**Formation energy and volume per atom for a set of crystals that contain nickel**

The table below lists the calculated formation energy and volume per atom of 9 crystals that contain nickel, obtained with WC in SIESTA 5.4.2.

```
crystal            formation energy (eV/atom)  volume per atom (Å³)
NiRuSi4 (R-3m)                          -0.36                 14.13
Cs4NiPdAs4 (C2/m)                       -0.56                 31.75
NiCu (WC type)                           0.03                 10.81
NiAs2O6 (P-31m)                         -1.08                  9.85
Al2CoNi (P2_1)                          -0.52                 12.02
CoNiAu2Sn4 (C2/m)                       -0.13                 19.37
AlNi2W (Heusler)                        -0.18                 12.64
Al8Cd2NiPt (P2/m)                       -0.23                 18.38
MnTlNi2 (Heusler)                        0.20                 13.74
```

For this set, knowing formation energy tells us little about volume per atom.